What follows is a table of 9 crystals that contain sodium together with their effective electron mass and band gap. The values are not measured but calculated, using PW91 as implemented in FLEUR. It should be said that the structures were not relaxed in these calculations but had been relaxed beforehand with PBEsol. The mean atomic mass in the table is not a result of the calculations but follows directly from the chemical formula.

```
crystal      structure  electron mass (mₑ)  band gap (eV)  mean atomic mass (u)
Na2LiF3           Immm               0.626           6.83                 18.32
NaCl         rock salt               0.400           5.18                 29.22
NaMgHBr2          Pmmm               0.375           3.70                 41.62
NaLi3Br4         Pm-3m               0.340           4.78                 45.43
Na3LiBr4         Pm-3m               0.326           4.35                 49.44
Na2Sb2TeSe3         Pm               0.162           0.69                 81.75
NaSbTeSe          P2/m               0.158           0.51                 87.83
NaIn2AgS4         C2/m               0.157           0.94                 61.09
Na2Sb2Te3Se         Pm               0.146           0.72                 93.91
```

The mean atomic mass and the band gap tend to run in opposite directions: where the mean atomic mass is higher, the band gap is mostly smaller. Compare NaLi3Br4 and NaMgHBr2. Although the mean atomic mass of NaLi3Br4 is higher (45.43 u against 41.62 u), its band gap (4.78 eV) is larger than the 3.70 eV of NaMgHBr2.